Table of density and volume per atom for crystals of space group Pmma

This table collects calculated density and volume per atom for 16 crystals of space group Pmma, obtained with PBEsol in GPAW 26.7.0. Unlike the other columns, the mean atomic mass comes directly from the formula, not from the calculations.

| crystal | mean atomic mass (u) | density (g/cm³) | volume per atom (Å³) |
|---|---|---|---|
| Re3W | 186 | 20.6 | 14.948 |
| Pt2SiGe | 123 | 13.5 | 15.069 |
| HfTiSiGe | 82 | 8.3 | 16.310 |
| Nb3W | 116 | 11.3 | 16.923 |
| SiC | 20 | 3.1 | 10.653 |
| CuAgSn2 | 102 | 8.3 | 20.409 |
| GeC | 42 | 5.8 | 12.221 |
| ZrHfN2 | 74 | 10.7 | 11.587 |
| S | 32 | 2.9 | 18.430 |
| Si3Ge | 39 | 3.1 | 20.762 |
| SnC | 65 | 6.3 | 17.267 |
| Te | 128 | 6.8 | 30.941 |
| Li4In2SbAs | 57 | 5.1 | 18.610 |
| Se | 79 | 6.0 | 21.962 |
| CdAu | 155 | 14.1 | 18.215 |
| ZnAl | 46 | 5.0 | 15.463 |

The density ranges from 2.9 g/cm³ for S to 20.6 g/cm³ for Re3W. In this table, mean atomic mass and density tend to rise together. Compare Te and ZrHfN2: the mean atomic mass is 128 u for Te and 74 u for ZrHfN2, yet the density of Te, 6.8 g/cm³, is lower than that of ZrHfN2, 10.7 g/cm³. Although Te has heavier atoms than ZrHfN2, its density is lower. Its volume per atom of 30.941 Å³, compared with 11.587 Å³ for ZrHfN2, accounts for this, as density equals mean atomic mass over volume per atom. Replacing one element by the next in its group raises the density at each step: SiC 3.1 g/cm³, GeC 5.8 g/cm³, SnC 6.3 g/cm³.